We computed formation energy and mean nearest-neighbour distance with MACE-MPA-0+D3(BJ) in MACE 0.3.16 for 12 crystals of three elements, and the table gives the results. The formula alone gives the mean atomic mass, so that column does not depend on the calculations.

```
crystal           formation energy (eV/atom)  mean nearest-neighbour distance (Å)  mean atomic mass (u)
Hf3TiO8 (P-4m2)                       -3.568                               2.0245                 59.28
SiPbCl6 (C2)                          -1.250                               2.3175                 56.00
Zr2N2O (Cm)                           -2.174                               2.1404                 45.29
MgCdSe2 (R3m)                         -0.909                               2.5877                 73.66
MgSiO3 (Ibam)                         -2.974                               1.6918                 20.08
In2AsP (R3m)                          -0.176                               2.5798                 83.88
Mo2TeSe3 (Imm2)                       -0.587                               2.5669                 92.74
Ga2Se3S2 (Cm)                         -0.399                               2.3951                 62.93
SnSiO4 (P-42_1m)                      -2.315                               1.8338                 35.13
TaAsO4 (Pnna)                         -2.310                               1.8706                 53.31
CaMgO2 (R-3m)                         -3.032                               2.2192                 24.10
KBiS2 (Imma)                          -0.830                               2.8725                 78.05
```

Of all entries, KBiS2 has the largest mean nearest-neighbour distance, at 2.8725 Å, and MgSiO3 the smallest, at 1.6918 Å. If you compare crystals two at a time, the one with the larger mean nearest-neighbour distance mostly also has the higher mean atomic mass. The tendency does not hold for CaMgO2 compared with TaAsO4. Although the mean nearest-neighbour distance of CaMgO2 is larger, at 2.2192 Å against 1.8706 Å, its mean atomic mass of 24.10 u is lower than the 53.31 u of TaAsO4. Mo2TeSe3 and MgCdSe2 form one more exception. Although MgCdSe2 has the larger mean nearest-neighbour distance (2.5877 Å, compared with 2.5669 Å for Mo2TeSe3), the mean atomic mass of MgCdSe2 is lower, at 73.66 u against 92.74 u.